**Density, mean nearest-neighbour distance and formation energy of crystals of space group Cm**

The workflow computed density, mean nearest-neighbour distance and formation energy for 11 crystals of space group Cm. It used PBEsol as the method and the unnamed code as the program. The results are collected in the following table. Mean atomic masses are taken from the chemical formulas. They are not outputs of the calculations.

```
crystal,density (g/cm³),mean nearest-neighbour distance (Å),mean atomic mass (u),formation energy (eV/atom)
BiSb3Te5Se,6.9,2.965,129.1,-0.16
GaGe2Sb3Te4Se4,6.1,2.693,100.5,-0.09
Pd2Pt2SiGe,12.4,2.445,117.3,-0.58
AlGa5P6,3.9,2.356,46.8,-0.44
Co3NiRuSi10,5.3,2.303,41.2,-0.52
AlGa2InAs3N,5.3,2.211,65.0,-0.25
Si3Ge2C,3.9,2.100,40.3,0.23
In3Ag5O4,7.1,2.086,79.0,-0.23
Ta5VN6,13.2,2.056,86.6,-1.29
Mg3Al2SnO8,4.1,1.924,26.7,-2.63
ZrTiV2O8,4.2,1.844,30.7,-2.81
```

The mean density is 4.4 g/cm³ for the 3 crystals that contain aluminium and 7.4 g/cm³ for all others. Crystals with a higher mean atomic mass mostly have a higher density as well. Compare BiSb3Te5Se with Ta5VN6. The mean atomic mass is 129.1 u for BiSb3Te5Se and 86.6 u for Ta5VN6, so it is higher for BiSb3Te5Se. The density is 6.9 g/cm³ for BiSb3Te5Se and 13.2 g/cm³ for Ta5VN6, which is lower for BiSb3Te5Se. Although the atoms of BiSb3Te5Se are heavier than those of Ta5VN6, BiSb3Te5Se has the lower density. This follows from the larger room its atoms occupy, with a volume per atom of 31.083 Å³ against 10.877 Å³. Some of the crystals listed exist only on paper. These calculations cannot show whether all of them can be made.